# Crystals that contain chlorine: elastic constant C11, maximum zone-centre phonon frequency without LO shift and shear modulus

The following 9 crystals that contain chlorine are listed with their elastic constant C11, maximum zone-centre phonon frequency without LO shift and shear modulus, as calculated with PET-OMAD-S in the program UPET.

| crystal | structure | C11 (GPa) | max. phonon at Γ, no LO shift (cm⁻¹) | shear modulus (GPa) |
|---|---|---|---|---|
| Pt2NCl | P-4m2 | 195 | 743.62 | 21.8 |
| Ni2NCl | P-4m2 | 154 | 717.65 | 14.1 |
| ScH2Cl | P6/mmm | 144 | 1345.86 | 30.0 |
| Y3Si2Cl | P-3m1 | 96 | 304.13 | 34.6 |
| Cd2PCl | R3m | 78 | 304.25 | 11.2 |
| PbCl2 | fluorite | 70 | 171.70 | 11.2 |
| LaTlAsCl | R3m | 53 | 172.49 | 9.8 |
| BaCl2 | fluorite | 49 | 158.42 | 8.8 |
| K4PCl | R-3m | 21 | 216.25 | 5.4 |

The shear modulus ranges from 5.4 GPa for K4PCl to 34.6 GPa for Y3Si2Cl. The shear modulus generally follows the elastic constant C11. A higher elastic constant C11 usually comes with a higher shear modulus, though not in every case. The trend does not hold everywhere. Compared with Y3Si2Cl, Pt2NCl has a higher elastic constant C11 (195 GPa against 96 GPa), but its shear modulus is lower (21.8 GPa against 34.6 GPa).